**The formation energy and density of states near the Fermi level of crystals of space group P2/m from calculation**

Gathered in the table are 8 crystals of space group P2/m, together with their formation energy and density of states near the Fermi level as calculated with VASP 6.6.1 using rVV10. Mean atomic masses are included for reference and follow from the formulas rather than from any calculation.

```
crystal  mean atomic mass (u)  formation energy (eV/atom)  DOS within 0.2 eV of the Fermi level (states/eV per atom)
ZrMoS4                     53                      -1.115                                                        0.6
ZrWS4                      67                      -1.081                                                        0.6
ZrMoSe4                    84                      -0.770                                                        0.6
TiIrSe4                    93                      -0.621                                                        0.5
IrMoSe4                   101                      -0.195                                                        0.7
TaPtSe4                   115                      -0.431                                                        0.6
PtWSe4                    116                      -0.169                                                        0.6
ZrMoTe4                   116                      -0.376                                                        0.8
```

On the whole, the mean atomic mass and the formation energy rise together: where the mean atomic mass is higher, the formation energy is usually higher too. One departure from the trend concerns TaPtSe4 and IrMoSe4. Although the mean atomic mass of TaPtSe4 is higher, at 115 u compared with 101 u, its formation energy is lower, -0.431 eV/atom against -0.195 eV/atom.